Crystals that contain magnesium: volume per atom and elastic constant C13

Table lists 8 crystals that contain magnesium with volume per atom and elastic constant C13, calculated with PBEsol in GPAW.

```
crystal       structure  volume per atom (Å³)  C13 (GPa)
MgZn2BeTe4         P3m1                  27.6      27.39
CsMgSb           P4/nmm                  35.2      11.82
MgGeAs2           I-42d                  24.7      48.34
BaMg2Bi2          P-3m1                  33.5      20.95
Mg3Zn3Se2S4        P3m1                  21.9      42.44
MgHg2SeS2         I-4m2                  25.6      49.69
MgScSe2I          I-4m2                  28.9      40.43
CsRbMg2I3Br3      P-6m2                  36.2       4.21
```

Where the volume per atom is larger, the elastic constant C13 is mostly lower. MgHg2SeS2 and Mg3Zn3Se2S4 go against the trend. Volume per atom: 25.6 Å³ and 21.9 Å³. Elastic constant C13: 49.69 GPa and 42.44 GPa, so the elastic constant C13 of MgHg2SeS2 is higher. Crystals that contain selenium: 3, mean volume per atom 25.5 Å³. All others: mean 31.4 Å³. Range of volume per atom: from 21.9 Å³ for Mg3Zn3Se2S4 to 36.2 Å³ for CsRbMg2I3Br3.